This table brings together 12 crystals of three elements and reports their effective hole mass and band gap, which we compute with PBE in CP2K. We take the geometries from an earlier relaxation with r2SCAN.

| crystal | structure | hole mass (mₑ) | band gap (eV) |
|---|---|---|---|
| CrAsO4 | Cmcm | 2.09 | 0.657 |
| WSnO5 | Pmn2_1 | 3.29 | 0.773 |
| Al3Sb2As | Cc | 0.20 | 1.211 |
| Y2Mg3As4 | P-43m | 0.45 | 1.333 |
| LaNbO4 | P-4m2 | 6.22 | 1.343 |
| MgZn2Te3 | Imm2 | 0.25 | 1.504 |
| LiNbO2 | P6_3/mmc | 0.66 | 1.678 |
| AlGa3O6 | R3 | 1.49 | 3.418 |
| Al3InO6 | R3 | 2.18 | 3.735 |
| LuTaO4 | P2/c | 2.02 | 4.102 |
| ZrAl2O5 | Cmcm | 1.16 | 4.879 |
| CaCO3 | R-3c | 2.57 | 5.122 |

The effective hole mass varies from crystal to crystal without any evident link to the band gap.